This log entry collects the band gap and shortest interatomic distance of 6 crystals that contain niobium, calculated at the PBE level in the unnamed code.

```
crystal          band gap (eV)  shortest distance (Å)
NbRu (P2/m)                0.0                   2.70
NbP (I4_1md)               0.0                   2.54
NbP (CsCl type)            0.0                   2.69
KNbO3 (P4mm)               1.6                   1.83
LiNbO3 (R-3c)              2.5                   1.99
LiNbO3 (R3c)               3.5                   1.88
```

Sorting by shortest interatomic distance roughly reverses the order by band gap, with a larger shortest interatomic distance usually meaning a smaller band gap. An exception is LiNbO3 (R-3c) against KNbO3. Its shortest interatomic distance is larger (1.99 Å against 1.83 Å), yet its band gap is larger (2.5 eV against 1.6 eV).